**Calculated density, Fermi velocity and volume per atom across crystals of three elements**

Below are 6 crystals of three elements. For each one the table gives the density, Fermi velocity and volume per atom, as calculated with rev-vdW-DF2 in Quantum ESPRESSO 7.5.

```
crystal,structure,density (g/cm³),mean Fermi velocity (×10⁵ m/s),volume per atom (Å³)
InCuSi,I4mm,6.62,10.29,17.25
InAgSi,I4mm,7.09,9.87,19.58
InBN2,P3m1,6.41,2.86,9.96
B2TeC,P3m1,5.21,6.20,12.84
TaNbAg2,P4/mmm,11.82,4.84,17.20
SiPbC2,Pmm2,6.87,7.95,15.66
```

For volume per atom, the extremes are InAgSi (19.58 Å³), with the largest value, and InBN2 (9.96 Å³), with the smallest value. In most cases, the crystals with a higher Fermi velocity also show a larger volume per atom. Exceptions exist. For InCuSi, the Fermi velocity is 10.29 ×10⁵ m/s and the volume per atom 17.25 Å³, for InAgSi they are 9.87 ×10⁵ m/s and 19.58 Å³, so the Fermi velocity of InCuSi is higher while its volume per atom is smaller.